# Calculated distance to the site's neighbours and change in volume per atom of point defects in crystals that contain carbon

Below are the distance to the site's neighbours and change in volume per atom of 9 point defects in crystals that contain carbon. All values were calculated at the r2SCAN level with VASP 6.6.1.

| crystal | crystal structure | defect | mean distance to neighbours (Å) | change in volume (%) |
|---|---|---|---|---|
| Hf2Ti3CN4 | R-3m | 25% B | 2.2900 | 3.9 |
| Si3GeC2 | C222 | Sn-doped, cell of 24 atoms | 2.4087 | 2.0 |
| Si3Ge4Sn3C2 | Pmm2 | 25% As | 2.5373 | 0.9 |
| Si2Ge2SnC | P3m1 | B-doped, cell of 24 atoms | 1.9670 | 0.8 |
| Ti2CN | R-3m | 6.25% W | 2.1496 | 0.3 |
| Zr2Hf2CN3 | R-3m | Ta-doped, cell of 32 atoms | 2.2587 | -0.8 |
| FeCO3 | R-3c | 25% B | 1.3713 | -1.1 |
| Si4Ge3Sn2C3 | P3m1 | Ga-doped, cell of 36 atoms | 2.1232 | -2.0 |
| MoSi4C5 | P3m1 | 20% N | 2.0240 | -2.4 |

The largest distance to the site's neighbours in the table belongs to Si3Ge4Sn3C2 with 25% As (2.5373 Å), and the smallest to FeCO3 with 25% B (1.3713 Å). As a rule, though not without exceptions, a larger change in volume per atom goes together with a larger distance to the site's neighbours in this table. Compare Hf2Ti3CN4 with 25% B with Si3Ge4Sn3C2 with 25% As. The change in volume per atom is 3.9 % for Hf2Ti3CN4 with 25% B and 0.9 % for Si3Ge4Sn3C2 with 25% As, so it is larger for Hf2Ti3CN4 with 25% B, yet the distance to the site's neighbours of Hf2Ti3CN4 with 25% B, 2.2900 Å, is smaller than the 2.5373 Å of Si3Ge4Sn3C2 with 25% As.